We calculated the shear modulus and transverse speed of sound for 11 crystals that contain indium with PET-MAD-S 1.6 in UPET. The results are given in the table.

| crystal | structure | shear modulus (GPa) | transverse speed of sound (km/s) |
|---|---|---|---|
| Al2InF9 | P-3m1 | 57.58 | 4.07 |
| In3Tl5C6 | Pm | 40.38 | 2.09 |
| Al2GaIn2P5 | Cm | 39.67 | 3.24 |
| AlIn2SbP2 | Imm2 | 28.60 | 2.50 |
| In3SbP2 | C222_1 | 26.91 | 2.29 |
| Al2In3Sb3As2 | R3m | 24.74 | 2.21 |
| Li2AlInS4 | I-4 | 21.14 | 2.77 |
| In2CuAg | Pmm2 | 20.13 | 1.52 |
| Ca2InAg | Amm2 | 18.68 | 2.06 |
| InAu5 | R32 | 18.66 | 1.06 |
| InAuSb2 | P3m1 | 6.69 | 0.96 |

Reading down the column, we found the highest transverse speed of sound for Al2InF9 (4.07 km/s) and the lowest transverse speed of sound for InAuSb2 (0.96 km/s). As a rule, though not without exceptions, the crystals with the higher shear modulus were also those with the higher transverse speed of sound. One exception was In3Tl5C6. Its shear modulus of 40.38 GPa was higher than the 21.14 GPa of Li2AlInS4, but its transverse speed of sound of 2.09 km/s was lower than the 2.77 km/s of Li2AlInS4. For the 5 entries that contain aluminium, the mean transverse speed of sound came to 2.96 km/s, whereas the other entries gave 1.66 km/s.